**Crystals of three elements: Fermi velocities**

The numbers below are calculated, not measured. They give Fermi velocities for 9 crystals of three elements, from rSCAN runs in GPAW. All crystal structures come from an earlier relaxation with PBEsol. The mean atomic mass follows from the formula alone. The calculations don't give it.

| crystal | mean Fermi velocity (×10⁵ m/s) | mean atomic mass (u) |
|---|---|---|
| TiZnCu2 (Heusler) | 4.716 | 60 |
| VPtSi (half-Heusler) | 1.853 | 91 |
| GeSn2C (P3m1) | 4.395 | 81 |
| InNiSb2 (P-4m2) | 5.513 | 104 |
| LiLu2Pt (Heusler) | 3.320 | 138 |
| AlBiN2 (P4/mmm) | 7.779 | 66 |
| Ni2NCl (P3m1) | 2.655 | 42 |
| SrMg2Tl (P4/mmm) | 7.101 | 85 |
| AlWN2 (P3m1) | 2.450 | 60 |

AlBiN2 has the highest Fermi velocity, at 7.779 ×10⁵ m/s. VPtSi has the lowest, at 1.853 ×10⁵ m/s. Fermi velocity and mean atomic mass don't seem related here. Neither one tells you much about the other.